A table of minimum direct gaps for crystals of three elements

Here we have calculated the minimum direct gaps for 9 crystals of three elements, using mBJ as the method and VASP as the program, and collected the results in a table. For these calculations we started from crystal structures that had been relaxed with PBE. The mean atomic mass is listed only for comparison, since it can be found from the formula without any calculation.

```
crystal,minimum direct gap (eV),mean atomic mass (u)
TaSbO5 (I4mm),3.36,54.67
Y3TaO7 (Cmmm),4.65,50.88
AgBiSe2 (R-3m),1.41,118.70
Al3SbAs2 (P3m1),1.31,58.76
LiGaO2 (Cmmm),5.01,27.17
YAlO3 (cubic perovskite),4.56,32.78
ScAlO3 (C2/m),5.25,23.99
Ga3InP4 (P-43m),2.07,55.99
SiGeO4 (P-42_1m),4.36,27.45
```

If we sort the table by minimum direct gap, ScAlO3 comes out on top with 5.25 eV, and Al3SbAs2 sits at the bottom with 1.31 eV. The mean atomic mass and the minimum direct gap generally move in opposite directions here: where the mean atomic mass is higher, the minimum direct gap is usually smaller. An exception can be found in Y3TaO7 and SiGeO4. With 50.88 u, Y3TaO7 has a higher mean atomic mass than SiGeO4 with 27.45 u, yet its minimum direct gap (4.65 eV) is larger than the minimum direct gap of SiGeO4 (4.36 eV). Averaged over the 6 crystals that contain oxygen, the minimum direct gap is 4.53 eV. For all the other crystals, the average is 1.60 eV.